Point defects in crystals that contain germanium: maximum gap near the Fermi level and defect formation energy

So we have 10 point defects in crystals that contain germanium. For each, the table shows the maximum gap near the Fermi level and defect formation energy, calculated with PBE. The code was Quantum ESPRESSO.

```
crystal    crystal structure                                               defect  max. gap near the Fermi level (eV)  defect formation energy (eV)
GeSn3O8                 Cmmm           Sn vacancy (site 2 of 2), cell of 23 atoms                                 0.9                          10.9
MgZnGe2O6                 R3                         Mg vacancy, cell of 39 atoms                                 2.7                           8.7
Si5GeN8                   Pm    Ge-on-Si antisite (site 5 of 5), cell of 28 atoms                                 3.9                           2.7
CsRbGeF6               F-43m                     O interstitial, cell of 37 atoms                                 3.5                           2.3
SiGeO4                P2_1/c  O vacancy (next to 1 Ge and 2 Si), cell of 35 atoms                                 2.5                           4.9
Ge3N4                 P6_3/m            N vacancy (site 2 of 2), cell of 27 atoms                                 1.3                           2.5
GeTe                     R3m                         Ge vacancy, cell of 31 atoms                                 0.6                           0.6
Zr3Ge3N8                  C2           Ge vacancy (site 2 of 2), cell of 27 atoms                                 1.0                           4.5
Si3GeO8                 Cmmm    Ge-on-Si antisite (site 1 of 2), cell of 24 atoms                                 3.5                           3.3
Si2Ge                  I-4m2                    Si interstitial, cell of 31 atoms                                 0.6                           3.7
```

The defect formation energy runs from 0.6 eV for the Ge vacancy in GeTe up to 10.9 eV for the Sn vacancy in GeSn3O8. In this set of crystals, the maximum gap near the Fermi level and the defect formation energy don't show a clear connection. The defect energies are for neutral defects. The reference is the pure elements, which the atoms are exchanged with.